The volume per atom, Young's modulus and elastic constant C13 given here for 8 crystals of space group P3m1 were obtained by calculation, with CHGNet 0.3.0 as the method and the chgnet package as the code.

| crystal | volume per atom (Å³) | Young's modulus (GPa) | C13 (GPa) |
|---|---|---|---|
| Si2Ge | 21.46 | 30.87 | 48.9 |
| CsYWMoO8 | 22.85 | 20.30 | 6.1 |
| ZnSnN2 | 14.08 | 76.48 | 67.6 |
| ZnGeN2 | 12.01 | 110.79 | 74.3 |
| ZnSiN2 | 10.79 | 131.43 | 91.5 |
| GaInN2 | 13.81 | 110.15 | 85.9 |
| Cd5CoO6 | 16.25 | 61.41 | 70.0 |
| MgCoO2 | 12.26 | 77.97 | 72.0 |

- Among all entries, ZnSiN2 shows the highest Young's modulus and CsYWMoO8 the lowest Young's modulus, with values of 131.43 GPa and 20.30 GPa respectively.
- Comparing the columns shows that a smaller volume per atom mostly accompanies a higher Young's modulus, even if the pattern has exceptions.
- One exception is GaInN2 compared with MgCoO2. Although the Young's modulus of GaInN2 is higher, at 110.15 GPa against 77.97 GPa, its volume per atom of 13.81 Å³ is larger than the 12.26 Å³ of MgCoO2.
- With one element stepping down its group through ZnSiN2 131.43 GPa, ZnGeN2 110.79 GPa, ZnSnN2 76.48 GPa, the Young's modulus falls from each member to the next.
- The 4 crystals that contain nitrogen have a mean Young's modulus of 107.21 GPa, while the remaining crystals average 47.64 GPa.